### Data: volume per atom and formation energy of crystals of space group P-6m2

For each of 9 crystals of space group P-6m2, the table gives volume per atom and formation energy. These are PBE+D3(BJ) results obtained with Quantum ESPRESSO.

\begin{tabular}{lrr}
\hline
crystal & volume per atom (Å³) & formation energy (eV/atom) \\
\hline
GaInSeS & 25.01 & -0.5520 \\
GaInSe2 & 26.81 & -0.4994 \\
GaInTe2 & 32.43 & -0.2714 \\
CuHgS2 & 21.10 & 0.0120 \\
InN & 15.75 & 0.3486 \\
AlGaAsN & 19.81 & 0.4601 \\
GaBSbN & 18.20 & 0.6232 \\
AlAsPN & 16.26 & 0.6308 \\
B4SbN3 & 12.77 & 1.1928 \\
\hline
\end{tabular}

Of the crystals listed, GaInTe2 has the largest volume per atom and B4SbN3 the smallest. As a tendency, volume per atom is smaller in crystals whose formation energy is higher. One exception: GaInTe2, with formation energy -0.2714 eV/atom, has a volume per atom of 32.43 Å³, while GaInSeS, with formation energy -0.5520 eV/atom, has 25.01 Å³. So GaInTe2 has the higher formation energy but its volume per atom is larger. GaBSbN and InN form another exception: GaBSbN has the higher formation energy (0.6232 eV/atom against 0.3486 eV/atom), yet its volume per atom is larger (18.20 Å³ against 15.75 Å³). The mean volume per atom is 16.56 Å³ among the 5 crystals that contain nitrogen and 26.34 Å³ among the others.